### Distance to the site's neighbours and substitution energy across zirconium-doped crystals

The table below lists the distance to the site's neighbours and substitution energy of 20 zirconium-doped crystals, all calculated with r2SCAN in the unnamed code.

| crystal | crystal structure | defect | mean distance to neighbours (Å) | substitution energy (eV) |
|---|---|---|---|---|
| HfGeO4 | I4_1/a | Zr-doped, cell of 24 atoms | 2.21 | 0.15 |
| NbWMo | P3m1 | Zr-doped, cell of 27 atoms | 2.81 | 0.59 |
| Ta5W4Mo | P4/mmm | Zr-doped, cell of 40 atoms | 2.83 | 0.86 |
| HfTiSi2Ge2 | F222 | Zr-doped, cell of 36 atoms | 2.85 | -0.31 |
| YGe3 | Cmcm | Zr-doped, cell of 32 atoms | 2.97 | 0.48 |
| ScGaInSb3 | I4mm | Zr-doped, cell of 30 atoms | 2.86 | -0.74 |
| NbP | I4_1md | Zr-doped, cell of 36 atoms | 2.60 | -0.32 |
| HfTa4C5 | R-3m | Zr-doped, cell of 40 atoms | 2.31 | 0.16 |
| HfOs2 | P6_3/mmc | Zr-doped, cell of 36 atoms | 3.08 | -0.01 |
| Hf2InN | P6_3/mmc | Zr-doped, cell of 32 atoms | 2.29 | -0.20 |
| ThSnI6 | P-31c | Zr-doped, cell of 32 atoms | 2.88 | 1.85 |
| Ta2Nb3C5 | R-3m | Zr-doped, cell of 40 atoms | 2.28 | -0.78 |
| Hf4CN2 | I-4m2 | Zr-doped, cell of 35 atoms | 2.33 | -0.17 |
| Ti2Sn | P6_3/mmc | Zr-doped, cell of 36 atoms | 3.06 | -0.24 |
| W2MoSi6 | Fmmm | Zr-doped, cell of 27 atoms | 2.68 | 0.57 |
| CaF2 | fluorite | Zr-doped, cell of 24 atoms | 2.36 | 4.06 |
| Hf8CN4 | R-3m | Zr-doped, cell of 52 atoms | 2.28 | -0.11 |
| V7Co | Im-3m | Zr-doped, cell of 32 atoms | 2.64 | 1.48 |
| Cu2ZnSnSe4 | I-42m | Zr-doped, cell of 40 atoms | 2.56 | -2.39 |
| TaNb2Co3 | P4/mmm | Zr-doped, cell of 24 atoms | 2.72 | -0.28 |

Distance to the site's neighbours and substitution energy show no clear connection in this set of crystals. For the 4 crystals that contain carbon, the distance to the site's neighbours averages 2.30 Å. The others average 2.71 Å. Zr-doped HfOs2 has the largest distance to the site's neighbours in the table at 3.08 Å, and Zr-doped HfGeO4 the smallest at 2.21 Å.

Defect energies are given for neutral defects, with atoms exchanged with the pure elements.